We calculated the formation energy and lattice parameter a of 13 crystals of space group Pa-3 with LDA, using VASP 6.6.1. The results are shown in the table below.

```
crystal,formation energy (eV/atom),a (Å)
InHO2,-1.73,5.278
RuO2,-1.44,4.785
IrO2,-1.14,4.849
MnS2,-0.72,5.400
RuSe2,-0.51,5.890
SiS2,-0.39,5.670
PdAs2,-0.38,5.950
TaSe2,-0.37,6.278
MnSe2,-0.37,5.751
PdSe2,-0.31,6.103
PtSe2,-0.26,6.112
SnSe2,-0.21,6.924
CuSe2,-0.11,5.992
```

There is a tendency in the table: where the lattice parameter a is larger, the formation energy is usually higher as well. It is a tendency, not a strict law, so some crystals may not follow it. TaSe2 does not follow this pattern. Its lattice parameter a of 6.278 Å is larger than the 5.992 Å of CuSe2, yet its formation energy, -0.37 eV/atom, is lower than that of CuSe2 (-0.11 eV/atom). Among these crystals, the formation energy is highest for CuSe2, where it reaches -0.11 eV/atom. It is lowest for InHO2, at -1.73 eV/atom.